Computed minimum direct gap, electron affinity, ionisation energy and surface energy across films with (100) faces

Calculated values of minimum direct gap, electron affinity, ionisation energy and surface energy are given for 20 films with (100) faces. The calculations used HSE06 in the unnamed code.

```
crystal           crystal structure    film  minimum direct gap (eV)  electron affinity (eV)  ionisation energy (eV)  surface energy (J/m²)
Sr3SiO(100)                    Pnma   3.5 Å                      0.4                   2.207                   2.650                   0.68
Ba2Cu2O3(100)                  C2/m   6.5 Å                      3.2                   1.285                   4.341                   0.51
GeSn4Te5(100)                    I4   9.8 Å                      1.1                   3.541                   4.652                   0.19
LaBiTeO2(100)                  I4mm   4.0 Å                      2.3                   2.504                   4.781                   0.55
Sr5TeSe4(100)                  I4/m  19.9 Å                      2.9                   2.121                   4.949                   0.50
SrO2(100)                      Cmcm   5.2 Å                      3.9                   1.083                   4.980                   0.38
Cd2SiSnP4(100)                  I-4  11.5 Å                      1.5                   3.868                   5.362                   0.85
Bi2SO2(100)                    Pnnm   7.6 Å                      2.6                   2.937                   5.431                   0.42
MgZn2Hg2Te5(100)              I-4m2   4.5 Å                      2.2                   3.319                   5.559                   0.17
BeAg2SnS4(100)                  I-4   8.4 Å                      2.4                   3.419                   5.766                   0.74
InAg2BS4(100)                   I-4  13.9 Å                      2.4                   3.479                   5.785                   0.60
Ag2GeTeS2(100)                 Imm2   6.2 Å                      1.7                   4.280                   5.802                   0.29
GaAg2BS4(100)                   I-4   5.5 Å                      2.7                   3.326                   5.909                   0.46
Cu2SiS3(100)                 Cmc2_1  10.8 Å                      3.1                   3.142                   5.951                   0.16
Zn4CdTeSe4(100)                Imm2   8.2 Å                      2.4                   3.553                   5.983                   0.29
Ag3PSe4(100)                 Pmn2_1   7.8 Å                      2.5                   3.585                   6.033                   0.18
TaZn2N3(100)                 Cmc2_1  14.6 Å                      3.7                   2.727                   6.180                   1.00
Mg2ZnCdSe4(100)               I-42m   8.9 Å                      1.2                   5.343                   6.514                   1.09
TeO2(100)                P2_12_12_1   4.3 Å                      4.8                   2.014                   6.857                   0.11
Ga2O3(100)                     Pbcn  11.0 Å                      4.1                   3.470                   7.511                   1.20
```

Of all the entries, Ga2O3(100) has the highest surface energy, at 1.20 J/m². The lowest surface energy, 0.11 J/m², is found for TeO2(100). No clear link between the surface energy and the electron affinity appears in these data. The 7 crystals that contain tellurium have a mean surface energy of 0.30 J/m², against 0.64 J/m² for the others.